## Calculated elastic constant C44, transverse speed of sound and minimum optical phonon frequency for crystals that contain calcium

Using LAMMPS, the elastic constant C44, transverse speed of sound and minimum optical phonon frequency of the 10 crystals that contain calcium collected in this table were computed with rigid-ion Morse.

```
crystal                    C44 (GPa)  transverse speed of sound (km/s)  min. optical phonon at Γ (cm⁻¹)
SrCaTi2O6 (P4/mmm)            122.05                             4.688                           -69.94
CaZn3O4 (R-3m)                 96.55                             3.766                           103.67
Ba4CaSn5O15 (P4/mmm)           90.31                             3.642                           -51.96
CaSc2ZrO6 (R3)                 88.58                             4.379                           210.79
CaSnO3 (cubic perovskite)      81.21                             4.209                           -37.85
Ba2CaTi3O9 (P-3m1)             74.96                             4.074                            86.80
SrCaO2 (R-3m)                  70.92                             3.453                           162.26
CaCr4CoO8 (F-43m)              61.96                             3.179                           155.33
CaZnSn2O6 (R3)                 48.69                             3.220                           122.60
BaCaTiO4 (I4mm)                26.30                             3.005                            92.06
```

The lowest elastic constant C44 is found for BaCaTiO4 (26.30 GPa), the highest elastic constant C44 for SrCaTi2O6 (122.05 GPa). Moving to entries with a higher transverse speed of sound, one usually finds that the elastic constant C44 is higher as well.

One deviation concerns CaSc2ZrO6 and CaZn3O4, where the transverse speed of sound is higher for CaSc2ZrO6 (4.379 km/s, compared with 3.766 km/s for CaZn3O4) but the elastic constant C44 of CaSc2ZrO6 (88.58 GPa) is lower than that of CaZn3O4 (96.55 GPa). A further counterexample is given by CaSnO3 relative to Ba4CaSn5O15. Here the higher transverse speed of sound belongs to CaSnO3 (4.209 km/s vs. 3.642 km/s), and yet CaSnO3 has a lower elastic constant C44, 81.21 GPa as opposed to 90.31 GPa.

In the table of phonon frequencies, imaginary modes are listed as negative values. Their presence shows that the structure, as given, is not stable.